Calculated density and volume per atom of crystals that contain sodium

For this exercise we computed the density and volume per atom of 12 crystals that contain sodium with PBE, using the unnamed plane-wave code, and collected the results in the following table. Unlike the other columns, the mean atomic mass was not calculated but simply follows from the formula of each crystal.

| crystal | density (g/cm³) | mean atomic mass (u) | volume per atom (Å³) |
|---|---|---|---|
| NaTiPt2 (P4/mmm) | 10.96 | 115.25 | 17.47 |
| NaHgH2 (P4/mmm) | 4.45 | 56.40 | 21.06 |
| Na3Rh (P4/mmm) | 3.18 | 42.97 | 22.42 |
| NaFe (CsCl type) | 3.33 | 39.42 | 19.68 |
| Na4BI (Immm) | 2.16 | 38.28 | 29.40 |
| NaSc2 (P6/mmm) | 2.32 | 37.63 | 26.97 |
| Na2Sc (P6/mmm) | 1.65 | 30.31 | 30.47 |
| Na2Sc (cubic Laves) | 1.73 | 30.31 | 29.10 |
| KNaBe3 (P4mm) | 1.55 | 17.82 | 19.13 |
| Na2H (P4/mmm) | 1.03 | 15.66 | 25.22 |
| NaB2 (Fmmm) | 1.74 | 14.87 | 14.22 |
| NaH4 (Amm2) | 0.96 | 5.40 | 9.33 |

Of all the crystals here, Na2Sc (P6/mmm) has the largest volume per atom (30.47 Å³), while NaH4 has the smallest (9.33 Å³). A plot of the mean atomic mass against the volume per atom would show the points scattered without a clear trend. The 3 crystals that contain scandium have a mean volume per atom of 28.85 Å³, while the others average 19.77 Å³.